I used VASP 6.6.1 with LDA to calculate the density, mean nearest-neighbour distance and lattice parameter c of the 7 crystals of space group I4/mcm that contain selenium in this table. I did not calculate the mean atomic mass. It is fixed by the formula of each crystal.

```
crystal	mean atomic mass (u)	density (g/cm³)	mean nearest-neighbour distance (Å)	c (Å)
AlTlSe2	97.3	6.64	2.591	6.2718
GaInSe2	85.6	6.01	2.593	6.2164
GaTlSe2	108.0	7.39	2.607	6.3176
InAgSe2	95.2	7.31	2.720	6.5493
InAuSe2	117.4	9.20	2.724	6.6133
LiInSe2	69.9	5.27	2.725	6.6059
ScInSe2	79.4	5.28	2.745	6.7850
```

On the whole, the lattice parameter c is larger where the mean nearest-neighbour distance is larger. One pair that does not fit is GaInSe2 (mean nearest-neighbour distance 2.593 Å, lattice parameter c 6.2164 Å) and AlTlSe2 (mean nearest-neighbour distance 2.591 Å, lattice parameter c 6.2718 Å). The mean nearest-neighbour distance of GaInSe2 is larger, and still its lattice parameter c is smaller.